Calculated mean nearest-neighbour distance, work function and surface energy of films that contain silicon

We consider here 12 films that contain silicon, whose mean nearest-neighbour distance, work function and surface energy were computed with PBEsol in GPAW 26.7.0 and are listed in the table that follows.

```
crystal            crystal structure    film  mean nearest-neighbour distance (Å)  work function (eV)  surface energy (J/m²)
Ti2NiIrSi2(100)               Pmn2_1   7.4 Å                               2.3665                 4.6                    2.7
MoSi2(0001)                   P6_222  11.0 Å                               2.5010                 4.3                    2.3
CoSi(001)                      P2_13   6.6 Å                               2.2879                 4.6                    2.2
Ti2Pt2SiGe(11-20)                R3m   4.2 Å                               2.4396                 4.2                    2.1
TaMoSi2Ge2(100)                 C2/m  16.3 Å                               2.6286                 4.2                    1.9
HfTiSi3Ge(100)                    C2   8.6 Å                               2.5390                 4.2                    1.8
NiRuSi4(101)                  P4/mmm   9.5 Å                               2.3329                 5.0                    1.4
Pd2SiGe(100)                  Pmn2_1   3.5 Å                               2.3298                 4.7                    1.4
PdPtSiGe(100)                 Pmn2_1   3.6 Å                               2.4179                 4.8                    1.2
YSi2(11-20)                   P6/mmm   8.1 Å                               2.5564                 4.0                    0.8
SiGeSn2(010)                      Cm   8.3 Å                               2.6101                 4.4                    0.7
Si2GeC(10-10)                 P6_3mc  11.8 Å                               2.0237                 5.0                    0.4
```

Of the crystals in the table, TaMoSi2Ge2(100) has the largest mean nearest-neighbour distance, at 2.6286 Å, and Si2GeC(10-10) the smallest, at 2.0237 Å. The work function and the mean nearest-neighbour distance broadly move in opposite directions: where the one is larger, the other is usually smaller. Compare SiGeSn2(010) with Ti2Pt2SiGe(11-20): the work function is larger for SiGeSn2(010) (4.4 eV, against 4.2 eV), whereas the mean nearest-neighbour distance is larger (2.6101 Å, against 2.4396 Å).